Below are 6 crystals that contain carbon with their density of states near the Fermi level and Fermi velocity. The values come from calculations with WC, run in Quantum ESPRESSO 7.5. The crystal structures used here were relaxed beforehand with r2SCAN. The mean atomic mass is not a calculated result. It follows from the formula.

```
crystal  structure  mean atomic mass (u)  DOS within 0.2 eV of the Fermi level (states/eV per atom)  mean Fermi velocity (×10⁵ m/s)
ZrWC2         Pmm2                  74.8                                                       0.76                             2.9
TiWCN          R3m                  64.4                                                       0.34                             6.2
TiMoCN         R3m                  42.5                                                       0.39                             5.3
TiVCN       P4/mmm                  31.2                                                       0.52                             4.8
TiVC2         R-3m                  30.7                                                       0.41                             4.2
TiC      rock salt                  29.9                                                       0.15                             5.6
```

At 0.76 states/eV per atom, the density of states near the Fermi level of ZrWC2 is the highest here. The density of states near the Fermi level of TiC, 0.15 states/eV per atom, is the lowest. A higher Fermi velocity goes with a lower density of states near the Fermi level in most cases here. One exception is TiWCN against TiC. TiWCN has the higher Fermi velocity (6.2 ×10⁵ m/s against 5.6 ×10⁵ m/s), but its density of states near the Fermi level is higher: 0.34 states/eV per atom against 0.15 states/eV per atom.